Below are calculated band gaps for 9 crystals of three elements. Method: HLE17, program: VASP 6.6.1. Structures: relaxed earlier with r2SCAN+D3(BJ), then used as they were. Mean atomic mass is listed for reference. It follows from the formula.

\begin{tabular}{lrrr}
\hline
crystal & structure & mean atomic mass (u) & band gap (eV) \\
\hline
GaInS3 & Cmc2\_1 & 56 & 2.227 \\
SnPbO2 & P4mm & 89 & 1.324 \\
SiCN2 & Pmn2\_1 & 17 & 2.390 \\
SnPbO2 & Pmm2 & 89 & 0.912 \\
C4S3Br4 & P-1 & 42 & 1.716 \\
H3SeC4 & P2\_1/c & 16 & 2.479 \\
FeC5O5 & C2/c & 18 & 3.555 \\
SiP2C & Pmn2\_1 & 26 & 0.309 \\
C4S3Cl4 & P-1 & 26 & 2.247 \\
\hline
\end{tabular}

The largest band gap belongs to FeC5O5 (3.555 eV), the smallest to SiP2C (0.309 eV). There is a rough inverse trend. A larger band gap usually comes with a lower mean atomic mass.

This does not hold for GaInS3 and SiP2C, though: the band gap of GaInS3 is larger (2.227 eV compared with 0.309 eV), yet its mean atomic mass is higher than that of SiP2C (56 u compared with 26 u). GaInS3 and C4S3Cl4 are close in band gap, 2.227 eV against 2.247 eV. In mean atomic mass they sit well apart, 56 u against 26 u.